We calculated the mean nearest-neighbour distance and formation energy of 11 crystals that contain nitrogen with r2SCAN in the unnamed code, and the table collects the results. The mean atomic mass is not a result of the calculations. It follows from the formula.

| crystal | structure | mean nearest-neighbour distance (Å) | formation energy (eV/atom) | mean atomic mass (u) |
|---|---|---|---|---|
| Y2TaN3O | Immm | 2.06 | -1.9711 | 59.54 |
| Sc7AlN8 | Fmm2 | 2.07 | -1.9646 | 28.36 |
| ZrHf3Nb4N8 | P-6m2 | 2.22 | -1.5517 | 69.40 |
| TaNbN2 | Pbcm | 2.20 | -1.2833 | 75.47 |
| HfNb3CN3 | Pm-3m | 2.23 | -1.2136 | 63.91 |
| V3Al3N8 | P-6 | 1.77 | -1.0649 | 24.70 |
| Al5InAsN5 | P3m1 | 1.93 | -0.9989 | 32.89 |
| Nb4C3N | Fmm2 | 2.25 | -0.5406 | 52.71 |
| SrN6 | Fddd | 1.39 | -0.2310 | 24.52 |
| AlIn5As3N3 | P3m1 | 2.30 | -0.0814 | 72.32 |
| Li2Pt3SN8 | R-3m | 1.90 | 0.6538 | 53.09 |

The largest mean nearest-neighbour distance belongs to AlIn5As3N3, at 2.30 Å. The smallest belongs to SrN6, at 1.39 Å. Comparing any two crystals, the one with the higher mean atomic mass usually has the larger mean nearest-neighbour distance too. TaNbN2 and Nb4C3N go against this tendency: TaNbN2 has the higher mean atomic mass (75.47 u against 52.71 u), yet its mean nearest-neighbour distance, 2.20 Å, is smaller than that of Nb4C3N, 2.25 Å. V3Al3N8 and SrN6 have nearly the same mean atomic mass, 24.70 u and 24.52 u, but clearly different mean nearest-neighbour distances, 1.77 Å and 1.39 Å.